Effective hole mass and band gap of crystals of three elements, calculated values

The table lists the effective hole mass and band gap of 11 crystals of three elements, calculated with rVV10 in Quantum ESPRESSO.

\begin{tabular}{lrrr}
\hline
crystal & structure & hole mass (mₑ) & band gap (eV) \\
\hline
Rb2CaH4 & I4/mmm & 1.41 & 3.219 \\
SrCaS2 & P4/mmm & 0.51 & 2.361 \\
ZrBrN & Pmmn & 0.74 & 1.823 \\
SrCaTe2 & P4/mmm & 0.32 & 1.544 \\
ZrIN & Pmmn & 0.38 & 1.285 \\
ZnSn3O4 & P4mm & 0.92 & 1.230 \\
MgHfAs2 & I-42d & 1.32 & 1.185 \\
Ge2SeS & P2\_1/m & 0.56 & 1.106 \\
In2ICl & Amm2 & 0.34 & 1.081 \\
B6SbN5 & R32 & 0.33 & 0.831 \\
Hf3TiS8 & P-3m1 & 0.77 & 0.424 \\
\hline
\end{tabular}

Ordering the crystals by band gap does not produce a recognizable trend in the effective hole mass. The mean band gap is 2.375 eV among the 3 crystals that contain calcium and 1.121 eV among the rest.